The following 11 crystals that contain boron were calculated with LAK in VASP 6.6.1, and the table reports their density of states near the Fermi level, mean nearest-neighbour distance and Fermi velocity.

| crystal | structure | DOS within 0.2 eV of the Fermi level (states/eV per atom) | mean nearest-neighbour distance (Å) | mean Fermi velocity (×10⁵ m/s) |
|---|---|---|---|---|
| CoB | CsCl type | 0.41 | 2.148 | 2.8 |
| CoB | NiAs type | 0.20 | 1.972 | 4.7 |
| VB2 | P6/mmm | 0.39 | 1.923 | 5.1 |
| MoB | Cmcm | 0.43 | 2.095 | 6.0 |
| ScB2 | P6/mmm | 0.27 | 2.062 | 6.4 |
| YB2 | P6/mmm | 0.27 | 2.184 | 6.6 |
| MoB2 | P6/mmm | 0.49 | 1.976 | 6.6 |
| ZrHfB2 | P4/mmm | 0.54 | 2.450 | 6.9 |
| NbB2 | P6/mmm | 0.34 | 2.027 | 8.3 |
| MgB2 | P6/mmm | 0.21 | 2.008 | 8.8 |
| TaB2 | P6/mmm | 0.34 | 2.011 | 8.8 |

The series VB2 5.1 ×10⁵ m/s, NbB2 8.3 ×10⁵ m/s, TaB2 8.8 ×10⁵ m/s shows the Fermi velocity increasing steadily as one element moves down its group. Within this table, knowing the Fermi velocity of a crystal gives little indication of its mean nearest-neighbour distance.